**Table of surface energy and net spin moment per atom for films that contain cobalt**

In the table, 14 films that contain cobalt are listed together with their surface energy and net spin moment per atom, obtained from PBEsol calculations performed in the unnamed plane-wave code.

```
crystal          crystal structure    film  surface energy (J/m²)  net moment per atom (μB)
AlCo2(11-20)                 P-3m1   7.9 Å                   2.39                      0.72
FeCo(110)                CsCl type   4.0 Å                   2.61                      2.24
Fe3CoNiPd(010)                Amm2   3.6 Å                   2.45                      1.93
MgCo2(10-10)              P6_3/mmc   8.2 Å                   1.77                      0.95
ThCo2Sn2(100)               P4/nmm   6.6 Å                   1.47                      0.11
Co3Ni2Ir(10-10)              P-3m1   4.4 Å                   2.70                      1.17
FeCo4Ni4(001)               I4/mmm   3.5 Å                   2.79                      1.44
CoS2(001)                     Pa-3   5.4 Å                   0.64                      0.33
MnCo3(110)                  P4/mmm   7.9 Å                   2.58                      2.05
Co2Ni2Cu(10-11)               R-3m   4.2 Å                   2.66                      0.99
Al6CoNiRu4(010)               Cmmm   6.2 Å                   2.46                      0.00
Co2Cu(001)                    P2/m  18.2 Å                   1.99                      1.10
CoNiRu(010)                 P2_1/m   3.8 Å                   2.95                      0.71
CoRu3Mo3(11-20)                R3m   5.4 Å                   2.83                      0.11
```

No tendency linking the surface energy to the net spin moment per atom could be identified from these data. The net spin moments per atom range from 0.00 μB for Al6CoNiRu4(010) to 2.24 μB for FeCo(110). The mean net spin moment per atom is 1.87 μB among the 3 crystals that contain iron and 0.75 μB among those that do not. FeCo4Ni4(001) and CoRu3Mo3(11-20) have nearly the same surface energy (2.79 J/m² and 2.83 J/m²) but clearly different net spin moments per atom (1.44 μB and 0.11 μB).